Each of the 6 crystals of space group P4/nmm that contain selenium below is given with its lattice parameter a and density. These were calculated with LDA in Quantum ESPRESSO.

\begin{tabular}{lrr}
\hline
crystal & a (Å) & density (g/cm³) \\
\hline
HfGeSe & 3.643 & 10.242 \\
TiNbSe & 3.300 & 7.047 \\
ZnSe & 3.984 & 5.840 \\
CoSe & 3.517 & 7.036 \\
RbLiSe & 4.477 & 3.899 \\
BaCuSeF & 4.125 & 6.516 \\
\hline
\end{tabular}

HfGeSe has the highest density in the table, 10.242 g/cm³. RbLiSe has the lowest density, 3.899 g/cm³. Where the density is higher, the lattice parameter a is mostly smaller. One exception is HfGeSe against TiNbSe. HfGeSe has the higher density (10.242 g/cm³ against 7.047 g/cm³), but its lattice parameter a is larger: 3.643 Å against 3.300 Å. The volumes here come from LDA. They are usually slightly smaller than measured, and the densities slightly higher.